Table: mean nearest-neighbour distance, band gap, density of states near the Fermi level and energy above the bulk of sheets that contain sulfur

The table below lists 7 sheets that contain sulfur with their mean nearest-neighbour distance, band gap, density of states near the Fermi level and energy above the bulk. All values were calculated with r2SCAN+rVV10 in the unnamed code.

\begin{tabular}{lrrrrr}
\hline
crystal & form & mean nearest-neighbour distance (Å) & band gap (eV) & DOS within 0.2 eV of the Fermi level (states/eV per atom) & energy above the bulk (J/m²) \\
\hline
FeS & single layer & 2.1473 & 0.0 & 0.4 & 0.401 \\
ReWTeS3 & 2 layers & 2.4341 & 0.0 & 0.4 & 0.389 \\
TaWS4 & 2 layers & 2.4215 & 0.0 & 0.4 & 0.398 \\
TaWMoS6 & 2 layers & 2.4107 & 0.0 & 0.3 & 0.408 \\
TiPdMoS6 & single layer & 2.3790 & 0.0 & 0.2 & 0.424 \\
TaSn2SeS5 & single layer & 2.4878 & 0.0 & 0.2 & 0.263 \\
ScNb2InSe4S4 & 2 layers & 2.4979 & 0.0 & 0.1 & 0.333 \\
\hline
\end{tabular}

On the whole, a larger mean nearest-neighbour distance tends to come with a lower energy above the bulk. TaWMoS6 and FeS go against this tendency. With a mean nearest-neighbour distance of 2.4107 Å, TaWMoS6 is above FeS (2.1473 Å), while the energy above the bulk of TaWMoS6, 0.408 J/m², is higher than that of FeS, 0.401 J/m².